Films that contain oxygen: calculated minimum direct gap, ionisation energy and electron affinity

Calculations with CP2K 2026.2 at the LDA level supply the minimum direct gap, ionisation energy and electron affinity of the 10 films that contain oxygen assembled in the table. Structural relaxation preceded the calculations and was performed with PBE.

| crystal | crystal structure | film | minimum direct gap (eV) | ionisation energy (eV) | electron affinity (eV) |
|---|---|---|---|---|---|
| Cs6IClO2(11-20) | P-6m2 | 8.1 Å | 1.15 | 2.6 | 1.4 |
| ScInCdO4(11-20) | R3m | 8.7 Å | 1.34 | 5.8 | 4.6 |
| SnSiO4(110) | I4_1/amd | 7.0 Å | 1.46 | 8.2 | 6.8 |
| AlInO3(11-20) | R3c | 7.8 Å | 1.56 | 6.9 | 5.4 |
| MgGeO3(001) | C2/m | 11.8 Å | 2.27 | 7.2 | 5.0 |
| ZrTiPb2O6(010) | Amm2 | 16.1 Å | 2.35 | 5.7 | 3.4 |
| Al2O3(001) | C2/m | 22.0 Å | 2.68 | 6.9 | 4.2 |
| Mg5ZnO6(100) | C2/m | 6.4 Å | 2.97 | 5.3 | 2.5 |
| ScHO2(010) | Pnma | 4.9 Å | 3.43 | 5.6 | 2.2 |
| YAlO3(11-20) | R-3c | 8.0 Å | 3.75 | 6.7 | 3.0 |

The data suggest that the ionisation energy is generally higher in crystals whose electron affinity is larger. One pair that goes against it is ScInCdO4(11-20) and Al2O3(001). Although ScInCdO4(11-20) has the larger electron affinity, 4.6 eV compared with 4.2 eV, its ionisation energy of 5.8 eV is lower than the 6.9 eV of Al2O3(001). At one end of the range of electron affinities stands SnSiO4(110) with 6.8 eV, at the other Cs6IClO2(11-20) with 1.4 eV.